A table of maximum shift of a host atom, defect formation energy and outward shift of the neighbours for point defects in crystals that contain sulfur

Each row of the table is one of 8 point defects in crystals that contain sulfur. The maximum shift of a host atom, defect formation energy and outward shift of the neighbours are given for each. The calculations used rev-vdW-DF2 and were run in VASP 6.6.1.

```
crystal     crystal structure                                             defect  max. shift of a host atom (Å)  defect formation energy (eV)  mean outward shift of neighbours (Å)
Mo2TeSeS2                P3m1          S vacancy (site 1 of 2), cell of 23 atoms                            0.1                         3.547                                -0.015
ZrSnSeS3                 P3m1                       Se vacancy, cell of 23 atoms                            0.1                         3.292                                 0.082
WMoTe2S2                P-6m2                        W vacancy, cell of 23 atoms                            0.1                         5.332                                 0.070
ZnCdHgS3                   C2   Hg-on-S antisite (site 1 of 4), cell of 24 atoms                            0.4                         2.152                                 0.211
W2Mo2Te5S3                 Pm  Te-on-W antisite (next to 6 Te), cell of 24 atoms                            0.6                         2.927                                 0.274
TiSn2Se2S4               P3m1        Se vacancy (next to 3 Ti), cell of 35 atoms                            0.3                         2.118                                 0.252
CrMoSe2S2                P3m1                       Cr vacancy, cell of 23 atoms                            0.2                         4.070                                 0.014
Hf2Se3S                  P3m1                        S vacancy, cell of 23 atoms                            0.1                         4.378                                 0.077
```

Now compare maximum shift of a host atom and outward shift of the neighbours. Crystals with a larger maximum shift of a host atom mostly have a larger outward shift of the neighbours as well. This is a tendency, not a strict rule. Not every pair follows the trend. For the Cr vacancy in CrMoSe2S2 the maximum shift of a host atom is 0.2 Å and the outward shift of the neighbours is 0.014 Å. For the Se vacancy in ZrSnSeS3 they are 0.1 Å and 0.082 Å. So the Cr vacancy in CrMoSe2S2 has the larger maximum shift of a host atom, but its outward shift of the neighbours is smaller. We treat neutral defects only. Their energies assume the atoms come from, or go to, the pure elements.